Calculated effective hole mass, band gap and effective electron mass of crystals that contain selenium

The table lists the effective hole mass, band gap and effective electron mass of 7 crystals that contain selenium. All values were calculated with r2SCAN in VASP. The structures come from an earlier relaxation with r2SCAN+rVV10.

| crystal | structure | hole mass (mₑ) | band gap (eV) | electron mass (mₑ) |
|---|---|---|---|---|
| Sn2TeSe | Pmn2_1 | 0.194 | 0.57 | 0.22 |
| MgSnSe2 | P4/nmm | 0.860 | 0.49 | 0.50 |
| GeSnSe2 | Pmn2_1 | 0.279 | 0.79 | 0.32 |
| GeBi2Se4 | R3m | 0.481 | 0.35 | 0.52 |
| Ge3Te2Se | P3m1 | 0.215 | 0.58 | 0.21 |
| WSe2 | P6_3/mmc | 0.842 | 1.14 | 0.51 |
| GeBiSb3Se7 | P3m1 | 0.223 | 0.34 | 0.16 |

WSe2 has the largest band gap, 1.14 eV. GeBiSb3Se7 has the smallest band gap, 0.34 eV. No clear trend connects the band gap with the effective electron mass in this set.